All values in this table were calculated with PBEsol, using GPAW. It covers the volume per atom, estimated Vickers hardness and Debye temperature of 10 crystals of three elements.

```
crystal    structure  volume per atom (Å³)  estimated Vickers hardness (GPa)  elastic Debye temperature (K)
SiGeSn2         P3m1                 27.62                                 3                         228.08
In5Sb2As3       Imm2                 30.41                                 4                         220.00
In2AsN         P-4m2                 21.04                                 4                         250.51
Ga4Sb3As       P-43m                 27.14                                 5                         267.28
Al4As3P        P-43m                 22.33                                 6                         408.90
Al2AsP           R3m                 21.71                                 6                         441.88
Si3GeSn2       I-4m2                 25.02                                 6                         352.45
Ga5BAs6         P3m1                 21.47                                 7                         344.69
Si4GeSn        I-4m2                 22.64                                 8                         427.99
Al3BP4         P-43m                 18.04                                 9                         607.50
```

In most cases, the crystals with the higher Debye temperature also showed the higher estimated Vickers hardness. Al4As3P and Ga5BAs6 went against this trend. Al4As3P had the higher Debye temperature of the two (408.90 K against 344.69 K), yet its estimated Vickers hardness was lower: 6 GPa against 7 GPa.